# Distance to the site's neighbours and maximum gap near the Fermi level of chlorine-doped crystals, computed values

For 14 chlorine-doped crystals, the distance to the site's neighbours and maximum gap near the Fermi level given here were obtained from r2SCAN+D3(BJ) calculations carried out with the unnamed code.

<table>
<tr><th>crystal</th><th>crystal structure</th><th>defect</th><th>mean distance to neighbours (Å)</th><th>max. gap near the Fermi level (eV)</th></tr>
<tr><td>Sb2TeSe2</td><td>R3m</td><td>Cl-doped, cell of 35 atoms</td><td>3.104</td><td>0.526</td></tr>
<tr><td>Ba3SrTa2O9</td><td>P6_3/m</td><td>Cl-doped, cell of 30 atoms</td><td>3.039</td><td>3.409</td></tr>
<tr><td>Bi2Sb2Te5S</td><td>Pm</td><td>Cl-doped, cell of 40 atoms</td><td>3.012</td><td>0.614</td></tr>
<tr><td>BiSb3Te5Se</td><td>R3m</td><td>Cl-doped, cell of 40 atoms</td><td>2.982</td><td>0.377</td></tr>
<tr><td>CdCu2SiS4</td><td>Pmn2_1</td><td>Cl-doped, cell of 32 atoms</td><td>2.830</td><td>1.241</td></tr>
<tr><td>Cd8TeSe3S4</td><td>Pm</td><td>Cl-doped, cell of 32 atoms</td><td>2.781</td><td>0.554</td></tr>
<tr><td>SnS2</td><td>CdI2 type</td><td>Cl-doped, +1.6% biaxial strain in the (0001) plane, cell of 27 atoms</td><td>2.775</td><td>1.621</td></tr>
<tr><td>SnSeS</td><td>P3m1</td><td>Cl-doped, cell of 36 atoms</td><td>2.774</td><td>0.573</td></tr>
<tr><td>HfSe2</td><td>CdI2 type</td><td>Cl-doped, cell of 27 atoms</td><td>2.693</td><td>0.903</td></tr>
<tr><td>ZrHf2S6</td><td>P-3m1</td><td>Cl-doped, cell of 36 atoms</td><td>2.674</td><td>1.131</td></tr>
<tr><td>ZrO2</td><td>rutile</td><td>Cl-doped, cell of 24 atoms</td><td>2.540</td><td>3.897</td></tr>
<tr><td>Mo2SBr2</td><td>Cmcm</td><td>Cl-doped, cell of 30 atoms</td><td>2.531</td><td>1.202</td></tr>
<tr><td>WMoSe2S2</td><td>Pm</td><td>Cl-doped, cell of 24 atoms</td><td>2.510</td><td>0.518</td></tr>
<tr><td>SrRu2O6</td><td>P-31m</td><td>Cl-doped, cell of 27 atoms</td><td>2.435</td><td>0.272</td></tr>
</table>

No evident connection between the distance to the site's neighbours and the maximum gap near the Fermi level emerges from these data. Similar distances to the site's neighbours, 2.540 Å for Cl-doped ZrO2 and 2.531 Å for Cl-doped Mo2SBr2, go here with distinctly different maximum gaps near the Fermi level, 3.897 eV and 1.202 eV.